Crystals of three elements: effective hole mass and volume per atom

For 8 crystals of three elements the effective hole mass and volume per atom were computed with MS2, using GPAW, and the results are listed below.

| crystal | structure | hole mass (mₑ) | volume per atom (Å³) |
|---|---|---|---|
| InBO3 | R-3c | 1.540 | 10.495 |
| Na2HI | P4/mmm | 1.379 | 27.270 |
| YAlO3 | R-3c | 0.951 | 10.120 |
| MgIn2S4 | spinel | 0.774 | 22.337 |
| TaTlPt | half-Heusler | 0.570 | 20.124 |
| GaAlP2 | P-4m2 | 0.312 | 20.614 |
| B2SbP | P-4m2 | 0.265 | 14.439 |
| InBP2 | P-4m2 | 0.256 | 17.657 |

In this table there is no clear relation between the volume per atom and the effective hole mass. The 3 crystals that contain boron have a mean volume per atom of 14.197 Å³, while the rest average 20.093 Å³.